# Computed density, mean nearest-neighbour distance and net spin moment per atom of crystals of three elements

The table gives density, mean nearest-neighbour distance and net spin moment per atom of 14 crystals of three elements. These are calculated values, obtained with optB88-vdW in SIESTA 5.4.2.

\begin{tabular}{lrrr}
\hline
crystal & density (g/cm³) & mean nearest-neighbour distance (Å) & net moment per atom (μB) \\
\hline
Ca2CoAg (P4/mmm) & 4.72 & 2.99 & 0.15 \\
Y2CoAg (P4/mmm) & 6.84 & 2.95 & 0.11 \\
Mn2SbBr (P3m1) & 5.30 & 2.64 & 0.00 \\
RbNiCl3 (P6\_3/mmc) & 3.44 & 2.62 & 0.40 \\
InCoCu (P3m1) & 8.47 & 2.58 & 0.00 \\
Ti2I3Cl3 (Pm) & 3.98 & 2.56 & 0.00 \\
VMoSe4 (P-6m2) & 6.04 & 2.55 & 0.15 \\
CoNiRu2 (Cm) & 10.72 & 2.54 & 0.32 \\
ZnCoSe2 (P-4m2) & 5.33 & 2.51 & 0.66 \\
ZnCu2Cl6 (C2/m) & 3.70 & 2.45 & 0.22 \\
CoNiCu2 (Cm) & 9.03 & 2.44 & 0.51 \\
CoCuSe2 (P-4m2) & 5.84 & 2.44 & 0.55 \\
Ti2FeS4 (spinel) & 3.65 & 2.31 & 0.00 \\
K2IrF6 (P-3m1) & 4.99 & 2.14 & 0.11 \\
\hline
\end{tabular}

The net spin moment per atom does not follow the mean nearest-neighbour distance in any clear way in this set.